### Volume per atom, shear modulus, heat capacity at 300 K and entropy at 298 K in crystals that contain zinc

For 10 crystals that contain zinc, the volume per atom, shear modulus, heat capacity at 300 K and entropy at 298 K were calculated with PET-OMAD-S using UPET, and the results are collected in the following table.

```json
[
  {"crystal": "MgZnO2", "structure": "R-3m", "volume per atom (Å³)": 9.5, "shear modulus (GPa)": 87.2, "isobaric heat capacity at 300 K (J/(K·mol of atoms))": 20.61, "entropy at 298 K (J/(K·mol of atoms))": 18.51},
  {"crystal": "TiZnIr2", "structure": "P4/mmm", "volume per atom (Å³)": 13.9, "shear modulus (GPa)": 71.3, "isobaric heat capacity at 300 K (J/(K·mol of atoms))": 23.97, "entropy at 298 K (J/(K·mol of atoms))": 33.10},
  {"crystal": "VZn3", "structure": "Cu3Au type", "volume per atom (Å³)": 13.3, "shear modulus (GPa)": 68.5, "isobaric heat capacity at 300 K (J/(K·mol of atoms))": 23.70, "entropy at 298 K (J/(K·mol of atoms))": 30.91},
  {"crystal": "Ba2ZnWO6", "structure": "Fm-3m", "volume per atom (Å³)": 13.3, "shear modulus (GPa)": 58.3, "isobaric heat capacity at 300 K (J/(K·mol of atoms))": 21.02, "entropy at 298 K (J/(K·mol of atoms))": 25.05},
  {"crystal": "Zn3CdO4", "structure": "Cm", "volume per atom (Å³)": 12.8, "shear modulus (GPa)": 29.9, "isobaric heat capacity at 300 K (J/(K·mol of atoms))": 20.60, "entropy at 298 K (J/(K·mol of atoms))": 24.89},
  {"crystal": "ZnCdO2", "structure": "R3m", "volume per atom (Å³)": 13.8, "shear modulus (GPa)": 25.5, "isobaric heat capacity at 300 K (J/(K·mol of atoms))": 20.90, "entropy at 298 K (J/(K·mol of atoms))": 26.30},
  {"crystal": "ZnCdSeS", "structure": "R3m", "volume per atom (Å³)": 23.5, "shear modulus (GPa)": 21.9, "isobaric heat capacity at 300 K (J/(K·mol of atoms))": 23.58, "entropy at 298 K (J/(K·mol of atoms))": 36.60},
  {"crystal": "Na2MgZnAs2", "structure": "P-4m2", "volume per atom (Å³)": 21.2, "shear modulus (GPa)": 21.6, "isobaric heat capacity at 300 K (J/(K·mol of atoms))": 24.52, "entropy at 298 K (J/(K·mol of atoms))": 36.09},
  {"crystal": "ZnHgSe2", "structure": "P-4m2", "volume per atom (Å³)": 25.4, "shear modulus (GPa)": 20.7, "isobaric heat capacity at 300 K (J/(K·mol of atoms))": 24.07, "entropy at 298 K (J/(K·mol of atoms))": 43.10},
  {"crystal": "MgZnSe2", "structure": "P-4m2", "volume per atom (Å³)": 24.2, "shear modulus (GPa)": 19.1, "isobaric heat capacity at 300 K (J/(K·mol of atoms))": 23.43, "entropy at 298 K (J/(K·mol of atoms))": 35.22}
]
```

- Crystals with a higher entropy at 298 K tend to have a larger volume per atom as well, although the relation is not strict.
- Not every pair follows this rule. With 30.91 J/(K·mol of atoms) against 26.30 J/(K·mol of atoms), VZn3 has a higher entropy at 298 K than ZnCdO2, but its volume per atom is smaller: 13.3 Å³ compared with 13.8 Å³.
- Grouping the table shows a difference in volume per atom: a mean of 24.4 Å³ for the 3 crystals that contain selenium, and 14.0 Å³ for the rest.
- In this set, ZnHgSe2 stands at the top in volume per atom, with 25.4 Å³, and MgZnO2 at the bottom, with 9.5 Å³.